# Electron affinity, ionisation energy and band gap for films with (10-11) faces

Below are the electron affinity, ionisation energy and band gap of 8 films with (10-11) faces. These were computed, not measured. We used HSE06@PBE as run in GPAW. We did not relax the structures here. That had been done earlier with PBEsol.

```
crystal	crystal structure	film	electron affinity (eV)	ionisation energy (eV)	band gap (eV)
Ga2O3(10-11)	R-3c	4.1 Å	4.4	8.4	3.99
SrSb2O6(10-11)	P-31m	10.5 Å	4.4	8.3	3.91
AlGaO3(10-11)	R-3	4.0 Å	3.1	7.5	4.36
Y2TeO6(10-11)	R-3	14.7 Å	2.6	7.3	4.73
CaCd2Sb2(10-11)	P-3m1	7.1 Å	3.4	4.8	1.40
SrCd2As2(10-11)	P-3m1	10.2 Å	2.9	4.2	1.25
Li2SnN2(10-11)	P-3m1	10.0 Å	2.1	3.9	1.89
La2O3(10-11)	P-3m1	11.8 Å	1.0	3.1	2.16
```

We saw a tendency in the table. Where the electron affinity was larger, the ionisation energy was mostly higher too. The tendency failed for CaCd2Sb2(10-11) and AlGaO3(10-11). CaCd2Sb2(10-11) had a larger electron affinity (3.4 eV against 3.1 eV). But its ionisation energy of 4.8 eV was lower than the 7.5 eV of AlGaO3(10-11).